**Crystals of space group Ibam compared by Young's modulus and lattice parameter b**

For 11 crystals of space group Ibam, we calculated the Young's modulus and lattice parameter b with PET-OMat-S, using UPET, and collect the results here.

| crystal | Young's modulus (GPa) | b (Å) |
|---|---|---|
| Sr2CdP2 | 56 | 12.321 |
| Sr2Au3PdGe4 | 60 | 12.862 |
| Lu2Fe3Si5 | 250 | 11.688 |
| Li3FeN2 | 163 | 9.601 |
| K2NaAlAs2 | 35 | 15.116 |
| Sr2ZnP2 | 65 | 12.552 |
| Ta8Ni3Pt | 212 | 9.857 |
| Sr2HgP2 | 49 | 12.357 |
| Ca2ZnBi2 | 37 | 13.328 |
| K2NaAlP2 | 41 | 14.714 |
| Lu2Ru3Si5 | 208 | 12.127 |

Across the table, Young's modulus and lattice parameter b mostly move in opposite directions, a higher Young's modulus usually meaning a smaller lattice parameter b. Despite a Young's modulus of 60 GPa, higher than the 49 GPa of Sr2HgP2, Sr2Au3PdGe4 has a lattice parameter b of 12.862 Å, which is larger than the 12.357 Å of Sr2HgP2.